Crystals that contain hafnium, density, maximum zone-centre phonon frequency without LO shift, minimum optical phonon frequency and volume per atom

For 12 crystals that contain hafnium, we calculated the density, maximum zone-centre phonon frequency without LO shift, minimum optical phonon frequency and volume per atom with PBE+D3(BJ), using GPAW. The results are collected in the following table.

```
crystal    structure  density (g/cm³)  max. phonon at Γ, no LO shift (cm⁻¹)  min. optical phonon at Γ (cm⁻¹)  volume per atom (Å³)
HfI4            P2/c             5.72                                187.00                               26                 39.81
Hf3TeSe5          R3             7.75                                214.89                               57                 25.17
ZrHf2Se6       P-3m1             7.01                                260.61                               21                 24.27
ZrHf2Se6       P-31m             7.02                                231.48                               58                 24.25
HfSnSe3S        P3m1             6.50                                319.65                               25                 24.12
ZrHfSe2S2         Pm             5.89                                306.56                               65                 23.11
HfSeS         P2_1/m             6.96                                312.23                               59                 23.03
HfSnS4          P2/m             5.29                                328.87                               44                 22.24
HfSiTe        P4/nmm             8.93                                327.91                               71                 20.72
HfTiS4          P2/m             4.94                                347.45                              -71                 19.85
HfSiSe        P4/nmm             8.94                                341.56                               97                 17.68
HfF4            P2/c             6.78                                556.57                               93                 12.46
```

The volume per atom is largest for HfI4 (39.81 Å³) and smallest for HfF4 (12.46 Å³). The volume per atom and the maximum zone-centre phonon frequency without LO shift tend to move in opposite directions: where the volume per atom is larger, the maximum zone-centre phonon frequency without LO shift is usually lower. ZrHf2Se6 (P-3m1) and ZrHf2Se6 (P-31m) go against this tendency. With a volume per atom of 24.27 Å³, ZrHf2Se6 (P-3m1) is above ZrHf2Se6 (P-31m) (24.25 Å³), while the maximum zone-centre phonon frequency without LO shift of ZrHf2Se6 (P-3m1), 260.61 cm⁻¹, is higher than that of ZrHf2Se6 (P-31m), 231.48 cm⁻¹. When a phonon frequency appears with a minus sign, read it as an imaginary frequency. The structure is then not stable in this form.